Computed density of states near the Fermi level and maximum atomic spin moment of point defects in crystals that contain iron

The calculations covered 10 point defects in crystals that contain iron. They were done in SIESTA 5.4.2 with PBEsol. The table records the density of states near the Fermi level and maximum atomic spin moment for each.

```
crystal      crystal structure                             defect  DOS within 0.4 eV of the Fermi level (states/eV per atom)  max. spin moment of an atom (μB)
MnFePt6                 P4/mmm                           4.17% Ag                                                       0.82                               3.9
FePd3               Cu3Au type         Au-doped, cell of 32 atoms                                                       1.00                               3.3
In2FeS4                 spinel         Br-doped, cell of 28 atoms                                                       0.41                               3.2
Ga2FeS4                      –  Sb-doped, sheet, cell of 28 atoms                                                       0.38                               3.1
Fe5CoNi2Pt2               Pmm2                             10% Cu                                                       0.83                               2.9
Fe3Co2Pd                P4/mmm                           16.7% Pt                                                       0.87                               2.8
Fe3Co2Ni7                 Pmmm                           14.3% Au                                                       0.87                               2.8
FeCo2Si                Heusler         Zn-doped, cell of 32 atoms                                                       0.96                               2.7
ScFe2                 P6_3/mmc                           12.5% Cu                                                       0.96                               1.5
LiFeAs                  P4/nmm         Ni-doped, cell of 24 atoms                                                       0.66                               1.4
```

Of all the crystals, Au-doped FePd3 reached the highest density of states near the Fermi level: 1.00 states/eV per atom. Sb-doped Ga2FeS4 had the lowest density of states near the Fermi level: 0.38 states/eV per atom. No clear pattern connected maximum atomic spin moment with density of states near the Fermi level among these crystals.